Table of bulk modulus, volume per atom and Debye temperature for crystals of space group P3m1

The table lists the bulk modulus, volume per atom and Debye temperature of 13 crystals of space group P3m1, calculated with SevenNet-0 in SevenNet.

```
crystal,bulk modulus (GPa),volume per atom (Å³),elastic Debye temperature (K)
TaNbC,232,14.18,338
ZrHf3Mn8,173,14.21,222
Al4Bi2SbP,47,29.01,198
AlTlAsP,59,26.24,214
Zr3Ni2RuSi3,137,17.35,259
Hg4TeSe3,39,32.37,106
AlGaInSb3,41,32.20,177
Fe2NiPt,239,12.32,279
Zr3HfMn8,165,14.37,208
Fe2Co5Ni3,173,10.50,410
CdCu3S4,73,19.40,213
AlAuTe2,44,31.24,126
Mg3CdO4,103,13.38,419
```

The bulk modulus ranged from 39 GPa for Hg4TeSe3 to 239 GPa for Fe2NiPt. The volume per atom tended to be smaller where the bulk modulus was higher, with some exceptions. For ZrHf3Mn8 and Mg3CdO4, the relation was reversed: ZrHf3Mn8 had the higher bulk modulus (173 GPa, compared with 103 GPa), yet its volume per atom (14.21 Å³) was larger than that of Mg3CdO4 (13.38 Å³). Grouping the crystals showed that the 4 that contain aluminium had an average bulk modulus of 48 GPa, while the remaining ones had an average of 148 GPa.